Calculated mean nearest-neighbour distance and work function of films that contain nickel

The following table gathers calculated mean nearest-neighbour distance and work function for 12 films that contain nickel. The calculations were performed in Quantum ESPRESSO 7.5 at the LDA level.

```
crystal           crystal structure    film  mean nearest-neighbour distance (Å)  work function (eV)
Fe3CoNiPd(010)                 Amm2   7.1 Å                                2.410                5.00
InNi4Sb(11-20)                P-6m2   8.4 Å                                2.467                4.85
Ni3Mo(100)                     Pmmn   6.2 Å                                2.436                5.31
Fe2Ni(10-10)              CdI2 type  16.8 Å                                2.329                4.67
Y2Ni2SiTe(11-20)                R3m   4.3 Å                                2.405                3.23
TiNiGe(100)                    Pnma   6.1 Å                                2.323                3.24
CoNi2Pd3(100)                  C2/m   6.4 Å                                2.485                5.41
NiPd(10-10)                    R-3m   4.6 Å                                2.400                5.34
FeNiB2(010)                    Amm2   7.0 Å                                1.910                5.13
TiNi(001)                      Cmcm   4.6 Å                                2.463                4.04
TiNiCu(110)                    I4mm   8.7 Å                                2.403                4.81
TaAl2Ni(100)                  I-4m2   3.8 Å                                2.490                4.21
```

At 5.41 eV, the work function of CoNi2Pd3(100) is the largest in the table, whereas that of Y2Ni2SiTe(11-20), at 3.23 eV, is the smallest. Knowing the work function of a crystal in this set would tell one little about its mean nearest-neighbour distance. A mean work function of 5.25 eV is found for the 3 crystals that contain palladium, and one of 4.39 eV for the remaining crystals.